### Calculated volume per atom, formation energy and net spin moment per atom of crystals that contain lithium

We calculated the volume per atom, formation energy and net spin moment per atom of 16 crystals that contain lithium at the PBE+U level with VASP. The values are listed in the table below. The mean atomic mass listed in the table is not a calculated quantity but follows directly from the chemical formula.

| crystal | volume per atom (Å³) | formation energy (eV/atom) | net moment per atom (μB) | mean atomic mass (u) |
|---|---|---|---|---|
| Li4MnCrO6 (C2/c) | 8.7 | -2.22 | 0.417 | 19.2 |
| Li3MnCr2O6 (P-1) | 9.3 | -2.33 | 0.000 | 23.0 |
| Li5V5Fe2O12 (C2) | 9.5 | -2.29 | 0.083 | 24.7 |
| Li3Mn4CoO8 (C2/m) | 9.7 | -2.02 | 0.250 | 26.7 |
| Li4NiCuO4 (Aea2) | 10.0 | -1.56 | 0.300 | 21.4 |
| Li2NbCr3O8 (Cc) | 10.6 | -2.58 | 0.000 | 27.9 |
| Li2Ni2SbO6 (C222_1) | 10.8 | -1.72 | 0.273 | 31.7 |
| Li3Cr2CuF12 (P-3) | 11.0 | -2.79 | 0.222 | 23.1 |
| Li2V3InO8 (C2/m) | 11.6 | -2.37 | 0.286 | 29.3 |
| BaLiV2F11 (I4/m) | 11.9 | -3.23 | 0.000 | 30.3 |
| LiCoPdF6 (P4_2nm) | 11.9 | -2.21 | 0.222 | 31.8 |
| LiCrPd2O4 (Pmmn) | 12.8 | -1.40 | 0.375 | 42.0 |
| K2LiCrF6 (Fm-3m) | 13.4 | -3.16 | 0.300 | 25.1 |
| LiMnHgF6 (C2/c) | 13.7 | -2.54 | 0.444 | 41.8 |
| BaLiMnF6 (Cc) | 15.5 | -3.38 | 0.444 | 34.8 |
| Cs2Li3MnO4 (Ibam) | 15.7 | -1.91 | 0.000 | 40.6 |

The net spin moment per atom and the volume per atom do not appear to be correlated in any obvious way for these crystals.